### Band gap and mean nearest-neighbour distance across crystals of space group R32 that contain oxygen

We calculate the band gap and mean nearest-neighbour distance of 15 crystals of space group R32 that contain oxygen with PBEsol, using VASP 6.6.1, and collect the results below.

| crystal | band gap (eV) | mean nearest-neighbour distance (Å) |
|---|---|---|
| CsLiNb2O6 | 1.49 | 2.17 |
| Sc3BiO6 | 3.14 | 2.10 |
| HfHgO3 | 0.21 | 2.09 |
| LaRu2SbO6 | 0.00 | 2.08 |
| BaLaFe2O6 | 0.00 | 2.07 |
| LaFe2PbO6 | 0.00 | 2.04 |
| ZnCdW2O6 | 0.00 | 2.03 |
| BaGa2SnO6 | 0.00 | 2.02 |
| LiNb2AgO6 | 1.31 | 2.02 |
| BaZrAl2O6 | 3.05 | 2.00 |
| BaHfAl2O6 | 3.16 | 1.99 |
| VMnO3 | 0.00 | 1.96 |
| CaZrCo2O6 | 0.26 | 1.94 |
| LaAlFe2O6 | 0.00 | 1.90 |
| Na2NbNO6 | 1.87 | 1.67 |

Sc3BiO6 and HfHgO3 share almost the same mean nearest-neighbour distance (2.10 Å, 2.09 Å) and still differ clearly in band gap (3.14 eV, 0.21 eV). The table shows no clear relation between the mean nearest-neighbour distance and the band gap. Averaged over the 3 crystals that contain aluminium, the band gap is 2.07 eV. The other crystals average 0.69 eV.